The table lists the mean nearest-neighbour distance and work function of 13 films with (100) faces. All values were calculated with r2SCAN in the unnamed code.

| crystal | crystal structure | film | mean nearest-neighbour distance (Å) | work function (eV) |
|---|---|---|---|---|
| La2SbTe3(100) | P4/nmm | 4.4 Å | 3.1089 | 5.32 |
| AlIn5Sn(100) | – | 12 Å, Sn at the surface | 3.0155 | 4.09 |
| Ta2NbW5(100) | I4/mmm | 11.3 Å | 2.7323 | 4.78 |
| NiAg2Sn(100) | – | 9 Å, Ni at the surface | 2.6998 | 4.53 |
| Zr2Hf4Si3(100) | – | 10 Å, Zr at the surface | 2.6812 | 2.72 |
| InCu4Ag2Sn(100) | – | 9 Å, In at the surface | 2.6572 | 4.61 |
| TaW(100) | Cmmm | 6.4 Å | 2.6416 | 4.00 |
| Al4Cu3(100) | C2/m | 8.8 Å | 2.5645 | 4.39 |
| ThPt2Si2(100) | P4/nmm | 8.5 Å | 2.5449 | 4.05 |
| WMoSi4(100) | Cmmm | 9.0 Å | 2.5242 | 4.25 |
| TiNiGe2(100) | Pmn2_1 | 9.8 Å | 2.4525 | 4.36 |
| W2MoSi6(100) | C2/m | 3.9 Å | 2.4261 | 4.79 |
| GeSn2C(100) | Pmn2_1 | 5.8 Å | 2.2922 | 4.47 |

The mean nearest-neighbour distance and the work function are not related in any clear way here. At the top of the range in mean nearest-neighbour distance stands La2SbTe3(100), with 3.1089 Å. At the bottom stands GeSn2C(100), with 2.2922 Å.